## Elastic constant C11 and transverse speed of sound of crystals of space group R-3m that contain phosphorus: calculated values

Calculations with PET-OMAD-S in UPET 0.3.1 gave the elastic constant C11 and transverse speed of sound shown below for 13 crystals of space group R-3m that contain phosphorus.

\begin{tabular}{lrr}
\hline
crystal & C11 (GPa) & transverse speed of sound (km/s) \\
\hline
MgHfP2 & 162.67 & 2.8 \\
Al2AsP & 145.52 & 3.3 \\
Mg2PI & 103.73 & 2.6 \\
Cs4HgP2 & 23.33 & 1.2 \\
TaNbP2 & 259.81 & 2.5 \\
Ba2PI & 45.79 & 1.7 \\
YSc3P4 & 168.61 & 4.1 \\
K4CdP2 & 29.06 & 1.9 \\
Ti2PN & 311.52 & 4.5 \\
Ta2Nb3P5 & 247.03 & 2.9 \\
Al2PN & 206.40 & 4.0 \\
Ba2PCl & 55.67 & 2.0 \\
P & 206.54 & 4.7 \\
\hline
\end{tabular}

The transverse speed of sound and the elastic constant C11 tend to rise together. Where the transverse speed of sound is higher, the elastic constant C11 is mostly higher. One exception is Al2AsP against TaNbP2: Al2AsP has the higher transverse speed of sound (3.3 km/s against 2.5 km/s), yet its elastic constant C11 is lower (145.52 GPa against 259.81 GPa).